We calculated density of states near the Fermi level and work function for 11 films that contain silicon with PBE. CP2K was used for all runs. The results are listed below. Before these calculations, all structures had been relaxed with PBEsol.

\begin{tabular}{lrrrr}
\hline
crystal & crystal structure & film & DOS within 0.2 eV of the Fermi level (states/eV per atom) & work function (eV) \\
\hline
NiSi(010) & Pmmn & 9.8 Å & 0.4 & 5.006 \\
PdSi(100) & Pnma & 11.1 Å & 0.4 & 4.796 \\
Ni2SiGe(100) & – & 9 Å, Ge at the surface & 0.4 & 4.667 \\
WSi2(101) & I4/mmm & 11.9 Å & 0.4 & 5.161 \\
TiSi2(010) & Fddd & 8.2 Å & 0.5 & 4.647 \\
TiMoSi3Ge(100) & C2 & 8.3 Å & 0.6 & 4.473 \\
NiPtSiGe(100) & Pmn2\_1 & 3.5 Å & 0.6 & 4.816 \\
ScCo2Si2(100) & I4/mmm & 7.5 Å & 0.7 & 4.475 \\
TaSi2(0001) & P6\_422 & 10.9 Å & 0.7 & 4.346 \\
TiSiGe(010) & Fdd2 & 8.6 Å & 0.9 & 3.704 \\
Hf2GaSi(100) & Pmn2\_1 & 3.7 Å & 1.1 & 4.032 \\
\hline
\end{tabular}

The work function and the density of states near the Fermi level tend to move in opposite directions in this table. The tendency does not hold for NiPtSiGe(100) and Ni2SiGe(100). Here NiPtSiGe(100) has the larger work function, 4.816 eV against 4.667 eV, but a higher density of states near the Fermi level, 0.6 states/eV per atom against 0.4 states/eV per atom. Of the crystals listed, 3 contain titanium. Their mean work function is 4.275 eV, against 4.662 eV for the others. The largest work function is found for WSi2(101), with 5.161 eV. The smallest is found for TiSiGe(010), with 3.704 eV.